**Crystals that contain silicon: densities of states near the Fermi level**

Using GPAW and the PW91 method, we computed the densities of states near the Fermi level for 9 crystals that contain silicon, and the table gathers them in one place. The atomic positions and cell shapes come from an earlier relaxation with PBE, a different method from the one used for the values themselves. One column is different in kind: the mean atomic mass is simply worked out from the formula of each crystal.

```
crystal,structure,DOS within 0.2 eV of the Fermi level (states/eV per atom),mean atomic mass (u)
VNiIr2Si4,P4/mmm,0.41,75.80
AlNi2Si,P4/mmm,0.27,43.11
Pd2Pt2Si3Ge,Pm,0.26,94.99
CoCuSi2,Pmn2_1,0.39,44.66
CoPtSi2,Pmn2_1,0.22,77.55
Si2Ge2SnC,P3m1,0.27,55.36
Ni3IrSi3Ge,Pm,0.27,65.65
HfTaSiGe,Pmm2,0.47,115.04
Si2Ge2PbC,P3m1,0.31,70.11
```

Among these crystals, no consistent link between the mean atomic mass and the density of states near the Fermi level stands out.